# Computed density, mean nearest-neighbour distance and formation energy of crystals of space group Pma2

Using rVV10 in the unnamed plane-wave code, we calculated the density, mean nearest-neighbour distance and formation energy of 10 crystals of space group Pma2, which the table below summarizes. Mean atomic masses are obtained from the formula and are not results of the calculations.

| crystal | density (g/cm³) | mean nearest-neighbour distance (Å) | mean atomic mass (u) | formation energy (eV/atom) |
|---|---|---|---|---|
| Hg2TeO3 | 7.8 | 2.030 | 96 | −0.671 |
| InAuS | 6.9 | 2.439 | 115 | −0.141 |
| Ag2TeO3 | 6.7 | 2.067 | 65 | −0.602 |
| InCuO | 5.9 | 1.988 | 65 | −0.582 |
| InCuSe | 5.8 | 2.501 | 86 | −0.069 |
| In2TeO3 | 5.2 | 2.106 | 68 | −0.945 |
| InCuS | 4.8 | 2.337 | 70 | −0.194 |
| LiInS | 3.9 | 2.626 | 51 | −0.733 |
| Na2TeO3 | 3.8 | 2.049 | 37 | −1.555 |
| NaInS | 3.4 | 2.640 | 57 | −0.726 |

The mean atomic mass mostly increases together with the formation energy. Compared with Hg2TeO3, InCuO has a higher formation energy (−0.582 eV/atom against −0.671 eV/atom) but a lower mean atomic mass (65 u against 96 u), contrary to the trend. NaInS and In2TeO3 likewise do not follow the tendency. The formation energy is higher for NaInS (−0.726 eV/atom) than for In2TeO3 (−0.945 eV/atom), whereas the mean atomic mass is lower for NaInS (57 u) than for In2TeO3 (68 u). Along the series InCuO −0.582 eV/atom, InCuS −0.194 eV/atom, InCuSe −0.069 eV/atom, each step down the group raises the formation energy. Separating the 4 crystals that contain tellurium from the rest gives a mean formation energy of −0.943 eV/atom for this group and −0.407 eV/atom for the remainder. InCuSe has the highest formation energy in the table, and Na2TeO3 has the lowest formation energy.